### Mean nearest-neighbour distance and density for a set of crystals of two elements

Calculations with BLYP in SIESTA 5.4.2 gave the mean nearest-neighbour distance and density of the 17 crystals of two elements in this table. The formula alone fixes the mean atomic mass, so it is not a result of the calculations.

| crystal | mean nearest-neighbour distance (Å) | mean atomic mass (u) | density (g/cm³) |
|---|---|---|---|
| Ta2Pt (I4/mcm) | 2.74 | 186 | 16.710 |
| HfC (rock salt) | 2.35 | 95 | 12.197 |
| YIr (CsCl type) | 3.01 | 141 | 11.115 |
| YAu (CsCl type) | 3.14 | 143 | 10.002 |
| HgS (P3_121) | 2.75 | 116 | 8.493 |
| Ti3Au (Cu3Au type) | 2.92 | 85 | 8.071 |
| Zr2Ni (I4/mcm) | 2.75 | 80 | 6.979 |
| CdSe (zinc blende) | 2.71 | 96 | 5.175 |
| ZnO (P4_2/mnm) | 1.98 | 41 | 5.129 |
| BaZn (CsCl type) | 3.52 | 101 | 5.016 |
| ScN (rock salt) | 2.28 | 29 | 4.126 |
| TiO2 (P4_2/mnm) | 1.98 | 27 | 4.030 |
| TiSi (Pnma) | 2.52 | 38 | 4.022 |
| InF3 (ReO3 type) | 2.11 | 43 | 3.788 |
| YMg (CsCl type) | 3.31 | 57 | 3.364 |
| ScF3 (ReO3 type) | 2.04 | 25 | 2.491 |
| Li2Mg (Cmcm) | 2.95 | 13 | 1.022 |

Crystals with a higher density mostly have a higher mean atomic mass. The tendency does not hold for ScN against YMg. With a density of 4.126 g/cm³ against 3.364 g/cm³, ScN still has a mean atomic mass of 29 u, which is lower than the 57 u of YMg. The lower density of YMg comes from the room its atoms take up: volume per atom 27.94 Å³, compared with 11.87 Å³ for ScN. This outweighs their greater mass.